Below are calculated values of formation energy, effective hole mass and band gap for 6 crystals that contain caesium. All calculations used PBE in CP2K 2026.2.

```
crystal,structure,formation energy (eV/atom),hole mass (mₑ),band gap (eV)
Cs2RbSn3I9,P-3m1,-1.07,0.045,0.431
Cs2Ge2I3Br3,Pmmm,-1.09,0.071,0.564
Cs2Au2I3Cl3,Fmm2,-1.00,0.193,0.671
CsRbAu2,P4/mmm,-0.25,0.209,0.729
CsLiICl,R3m,-1.59,1.167,3.643
CsYTi2O6,P4/mmm,-2.82,1.547,1.457
```

- Sorting by effective hole mass shows a tendency: a larger effective hole mass is usually paired with a larger band gap.
- One exception is CsYTi2O6 against CsLiICl: CsYTi2O6 has the larger effective hole mass (1.547 mₑ against 1.167 mₑ), yet its band gap is smaller (1.457 eV against 3.643 eV).
- Of all entries, CsLiICl has the largest band gap (3.643 eV). The smallest belongs to Cs2RbSn3I9 (0.431 eV).